### Table of mean nearest-neighbour distance, band gap and density for crystals of space group R3m that contain oxygen

This table covers 6 crystals of space group R3m that contain oxygen. For each, it gives the mean nearest-neighbour distance, band gap and density. We calculated them with r2SCAN+D4 in the unnamed plane-wave code.

| crystal | mean nearest-neighbour distance (Å) | band gap (eV) | density (g/cm³) |
|---|---|---|---|
| ZnO | 1.96 | 1.2 | 5.77 |
| Rb2IBrO6 | 2.00 | 3.7 | 4.34 |
| RbBrO3 | 1.94 | 4.3 | 4.02 |
| CsClO3 | 1.84 | 5.8 | 3.74 |
| RbClO3 | 1.80 | 5.6 | 3.31 |
| KClO3 | 1.77 | 5.5 | 2.58 |

In most cases, a larger mean nearest-neighbour distance comes with a higher density. Rb2IBrO6 and ZnO break the pattern. The mean nearest-neighbour distance is 2.00 Å for Rb2IBrO6 and 1.96 Å for ZnO. The density is 4.34 g/cm³ for Rb2IBrO6 and 5.77 g/cm³ for ZnO, so that of Rb2IBrO6 is lower. Rb2IBrO6 has the largest mean nearest-neighbour distance in the table, 2.00 Å. KClO3 has the smallest, 1.77 Å.